For 9 crystals of three elements, the effective electron mass, minimum direct gap, formation energy and effective hole mass were computed at the LDA level with Quantum ESPRESSO. The table gives the results.

```
crystal      structure  electron mass (mₑ)  minimum direct gap (eV)  formation energy (eV/atom)  hole mass (mₑ)
MgSn2Br6         P-31m               0.336                    1.790                     -1.2313            0.46
MgZnSe2           P3m1               0.124                    1.550                     -0.9268            0.33
Ga2BP3            P3m1               0.367                    0.961                     -0.2022            0.24
ZrSiSe4       I4_1/amd               0.233                    0.922                     -0.7685            0.81
Cu3AgO2           Cmce               0.818                    0.557                     -0.4385            0.30
HfTiC2          P6_3mc               0.373                    0.519                     -0.3351            0.54
SiSnC3             R3m               0.210                    0.343                      0.7760            0.39
TiNiSi    half-Heusler               0.848                    1.241                     -0.8439            1.17
HfSi5C6           P3m1               0.927                    1.132                     -0.1592            0.84
```

The table shows a tendency for the minimum direct gap to drop as the formation energy rises. HfSi5C6 and Cu3AgO2 go against this tendency. HfSi5C6 has the higher formation energy (-0.1592 eV/atom against -0.4385 eV/atom), yet its minimum direct gap, 1.132 eV, is larger than that of Cu3AgO2, 0.557 eV.

The formation energy is highest for SiSnC3 at 0.7760 eV/atom and lowest for MgSn2Br6 at -1.2313 eV/atom. Among the 3 crystals that contain carbon, the formation energy averages 0.0939 eV/atom. Outside this group the average is -0.7352 eV/atom.